Defect formation energy and maximum gap near the Fermi level across carbon interstitials

This entry collects the defect formation energy and maximum gap near the Fermi level of 8 carbon interstitials. All values come from PBEsol calculations run in Quantum ESPRESSO.

| crystal | crystal structure | defect | defect formation energy (eV) | max. gap near the Fermi level (eV) |
|---|---|---|---|---|
| SiC | P6_3mc | C interstitial, cell of 33 atoms | 7.169 | 0.277 |
| Si5SnC6 | Cm | C interstitial, cell of 25 atoms | 5.520 | 0.328 |
| CrAuS2 | R-3m | C interstitial, cell of 33 atoms | 3.418 | 0.346 |
| SiC5 | P3m1 | C interstitial, +0.75% biaxial strain in the (0001) plane, cell of 55 atoms | 4.611 | 0.713 |
| TiO2 | P4_2/mnm | C interstitial, cell of 25 atoms | 4.945 | 1.594 |
| ZnCO3 | R-3c | C interstitial, cell of 41 atoms | 4.839 | 1.873 |
| MgCO3 | R-3c | C interstitial, cell of 31 atoms | 5.746 | 2.049 |
| SiO2 | P4_2/mnm | C interstitial, cell of 25 atoms | 9.295 | 2.143 |

Within this table there is no discernible connection between the maximum gap near the Fermi level and the defect formation energy. Taking only the 4 crystals that contain silicon, the defect formation energy averages 6.649 eV, whereas the others average 4.737 eV. All defects are treated as neutral, with energies given for atoms exchanged with the pure elements.